This table holds elastic constant C44, longitudinal speed of sound and elastic constant C12 for 7 crystals of space group P2_13. The values come from PET-OMAD-S calculations in UPET.

| crystal | C44 (GPa) | longitudinal speed of sound (km/s) | C12 (GPa) |
|---|---|---|---|
| SnSO | 25 | 4.9 | 85 |
| HfSO | 60 | 5.1 | 107 |
| AlRu | 80 | 6.2 | 145 |
| Al2AsP | 43 | 6.2 | 48 |
| ZrSO | 55 | 6.4 | 105 |
| TiSO | 51 | 7.4 | 109 |
| CoSi | 123 | 7.5 | 149 |

CoSi has the highest elastic constant C12 in the table (149 GPa), and Al2AsP has the lowest (48 GPa). Where the elastic constant C12 is higher, the elastic constant C44 is mostly higher as well. One exception: SnSO has a higher elastic constant C12 than Al2AsP (85 GPa against 48 GPa), while its elastic constant C44 is lower (25 GPa against 43 GPa).